**The lattice parameter a, longitudinal speed of sound and density of crystals of space group R3m that contain antimony**

Each row of the table is one of 17 crystals of space group R3m that contain antimony. The columns give the lattice parameter a, longitudinal speed of sound and density from SevenNet-l3i5 calculations. SevenNet was used for all of them.

| crystal | a (Å) | longitudinal speed of sound (km/s) | density (g/cm³) |
|---|---|---|---|
| GaBSbAs | 3.8744 | 4.385 | 5.5 |
| In5SbAs3P | 4.4001 | 3.723 | 5.2 |
| B5SbAs4 | 3.4669 | 6.032 | 5.4 |
| AlIn4Sb5 | 4.6325 | 3.289 | 5.2 |
| Ga5SbAs3P | 4.0858 | 4.452 | 5.0 |
| Al2SbAs | 4.2360 | 4.738 | 3.8 |
| Al3InSb3As | 4.3812 | 3.985 | 4.4 |
| AlGaIn2Sb4 | 4.5516 | 3.295 | 5.1 |
| Ga5BiSb4 | 4.4036 | 2.812 | 5.7 |
| GaInSb2 | 4.5629 | 3.106 | 5.3 |
| InCdSbSe | 4.5863 | 3.309 | 5.3 |
| Ga2In2SbAs3 | 4.2927 | 3.738 | 5.2 |
| Al3BSb3As | 4.1339 | 4.654 | 4.3 |
| GaB3Sb2P2 | 3.6095 | 5.779 | 5.0 |
| Al5SbAs3P | 4.0766 | 5.374 | 3.5 |
| Ga6InSb5P2 | 4.2368 | 3.646 | 5.2 |
| GaHgSbS | 4.3551 | 3.046 | 6.2 |

The lattice parameter a and the longitudinal speed of sound tend to move in opposite directions. A larger lattice parameter a mostly comes with a lower longitudinal speed of sound. One exception is InCdSbSe against GaHgSbS. InCdSbSe has the larger lattice parameter a (4.5863 Å against 4.3551 Å). Yet its longitudinal speed of sound is higher: 3.309 km/s against 3.046 km/s. The series Al5SbAs3P 5.374 km/s, Ga5SbAs3P 4.452 km/s, In5SbAs3P 3.723 km/s replaces one element by the next one down its group. The longitudinal speed of sound goes down every time. The range of the longitudinal speed of sound runs from 2.812 km/s for Ga5BiSb4 to 6.032 km/s for B5SbAs4. The 4 crystals that contain boron have a mean longitudinal speed of sound of 5.213 km/s. The others have a mean of 3.732 km/s.